# Crystals of space group Cm: volume per atom, effective electron mass, density and minimum direct gap

Here are the volume per atom, effective electron mass, density and minimum direct gap for 8 crystals of space group Cm. All values were calculated with PBEsol, using the unnamed plane-wave code.

| crystal | volume per atom (Å³) | electron mass (mₑ) | density (g/cm³) | minimum direct gap (eV) |
|---|---|---|---|---|
| Cd2TeSe | 31.0 | 0.05 | 5.77 | 0.32 |
| Ga3InN4 | 12.3 | 0.12 | 6.39 | 0.98 |
| Al2GaInSe6 | 23.6 | 0.15 | 5.02 | 0.66 |
| CaMg2ZnCd2S6 | 23.8 | 0.21 | 3.32 | 2.07 |
| YAl3Ga2N6 | 11.9 | 0.25 | 4.58 | 2.63 |
| Si5SnC6 | 11.2 | 0.30 | 4.10 | 1.17 |
| YSc2GaSiO8 | 11.6 | 0.63 | 4.44 | 3.52 |
| La5ScO9 | 15.5 | 1.86 | 6.31 | 3.75 |

Crystals with a larger minimum direct gap mostly have a larger effective electron mass as well. This does not hold for Ga3InN4 and Al2GaInSe6. Although Ga3InN4 has a larger minimum direct gap, 0.98 eV against 0.66 eV, its effective electron mass of 0.12 mₑ is smaller than the 0.15 mₑ of Al2GaInSe6.